The table lists the minimum direct gap, electron affinity, ionisation energy and surface energy of 19 films that contain aluminium, calculated with r2SCAN+rVV10 in the unnamed plane-wave code.

```
crystal           crystal structure    film  minimum direct gap (eV)  electron affinity (eV)  ionisation energy (eV)  surface energy (J/m²)
AlN(110)                zinc blende  13.9 Å                      3.4                   2.634                     5.8                    2.7
ScAlN2(010)                  Pna2_1   6.8 Å                      2.9                   1.891                     4.8                    2.1
AlWO4(110)                     C2/m   4.8 Å                      1.3                   3.856                     5.2                    1.7
ScAl2InO6(010)               P2_1/c   7.7 Å                      2.2                   3.849                     6.1                    1.5
NbAlO4(010)                    Pbcn  11.3 Å                      3.2                   3.954                     7.1                    1.4
AlCu2BS4(100)                   I-4   7.6 Å                      1.6                   4.269                     5.7                    1.4
AlGa3PN3(010)                    Cm   5.0 Å                      1.7                   3.863                     5.5                    1.3
AlInO3(10-10)              P6_3/mmc   5.6 Å                      2.1                   4.129                     6.3                    1.2
Al4GaP5(100)                   Imm2   7.8 Å                      1.8                   4.229                     5.9                    1.1
AlP(10-10)                 wurtzite  10.0 Å                      2.3                   3.792                     5.9                    1.0
Mg2AlAgS4(100)                I-42m   5.7 Å                      2.1                   4.351                     6.3                    1.0
Al5As3P2(11-20)                 R3m   8.0 Å                      1.8                   4.227                     5.8                    1.0
Al4SbAsP2(11-20)                R3m   6.0 Å                      0.3                   5.012                     5.4                    1.0
AlInCu2O4(10-10)              P-3m1   8.1 Å                      1.3                   4.202                     4.8                    0.9
AlGaIn3P5(010)                   Cm   4.0 Å                      2.2                   3.593                     5.8                    0.8
SrAlGaSe4(101)               P4/nbm   9.6 Å                      2.4                   3.572                     6.0                    0.7
Al3GaP2N2(11-20)               P3m1   7.0 Å                      1.8                   3.735                     5.5                    0.7
Al2PN(11-20)                   P3m1  10.5 Å                      1.4                   3.819                     5.2                    0.4
Cs3AlF6(110)                  Fm-3m  13.0 Å                      5.9                   0.987                     6.8                    0.4
```

No crystal in the table exceeds the electron affinity of Al4SbAsP2(11-20), 5.012 eV, and none falls below that of Cs3AlF6(110), 0.987 eV. Crystals with larger electron affinities mostly have smaller minimum direct gaps. Compare Mg2AlAgS4(100) and AlWO4(110). With 4.351 eV, the electron affinity of Mg2AlAgS4(100) is larger than the 3.856 eV of AlWO4(110), yet its minimum direct gap, 2.1 eV, is larger than 1.3 eV.